# Table of volume per atom, formation energy and effective electron mass for crystals of space group R-3

The following data cover 6 crystals of space group R-3. Their volume per atom, formation energy and effective electron mass were calculated with PBE, using Quantum ESPRESSO.

```
crystal     volume per atom (Å³)  formation energy (eV/atom)  electron mass (mₑ)
Li2MgC2O6                   9.74                     -1.9715               1.511
Li2NbBiO6                  11.60                     -1.8639               0.742
Li2NbAsO6                   9.92                     -1.9713               0.720
Li2NbSbO6                  10.82                     -2.0626               0.694
Li2HgSi2O6                 13.40                     -1.8426               0.425
KBaI3                      53.95                     -1.8072               0.353
```

There is a general tendency for a higher formation energy to be accompanied by a larger volume per atom. Compare Li2MgC2O6 with Li2NbSbO6: the formation energy is -1.9715 eV/atom for Li2MgC2O6 and -2.0626 eV/atom for Li2NbSbO6, so higher for Li2MgC2O6, whereas the volume per atom of Li2MgC2O6, 9.74 Å³, is smaller than that of Li2NbSbO6, 10.82 Å³. For the 3 crystals that contain niobium, the formation energy averages -1.9659 eV/atom. The remaining entries average -1.8738 eV/atom.

Calculations with PBE typically overestimate volumes by a small amount, leading to densities that are slightly too low.